The gap between filled and empty levels and maximum atomic spin moment of point defects in crystals that contain silicon

The table below lists the gap between filled and empty levels and maximum atomic spin moment of 8 point defects in crystals that contain silicon, which we calculate with vdW-DF-C09 in SIESTA 5.4.2. We use crystal structures that were relaxed beforehand with PBEsol.

| crystal | crystal structure | defect | gap between filled and empty levels (eV) | max. spin moment of an atom (μB) |
|---|---|---|---|---|
| Co4SiGe3 | R3 | 12.5% Fe, −1% biaxial strain in the (0001) plane | 0.000 | 0.58 |
| TiSiN2O | Cc | N vacancy (next to 2 Si and 1 Ti), cell of 29 atoms | 0.144 | 0.43 |
| SiC | wurtzite | H interstitial, cell of 49 atoms | 0.176 | 0.41 |
| Mg4SiGeO8 | I-4 | Mg vacancy, cell of 27 atoms | 0.000 | 0.34 |
| Y2Si2O7 | C2/m | Sb-doped, cell of 33 atoms | 0.525 | 0.33 |
| SiO2 | P3_221 | B-doped, cell of 27 atoms | 0.000 | 0.21 |
| Mg2TiSiO6 | R3 | Bi-doped, cell of 40 atoms | 0.117 | 0.17 |
| Mg2SiO4 | spinel | 25% Ga | 0.000 | 0.15 |

Comparing the maximum atomic spin moment with the gap between filled and empty levels, we see no consistent pattern in this table.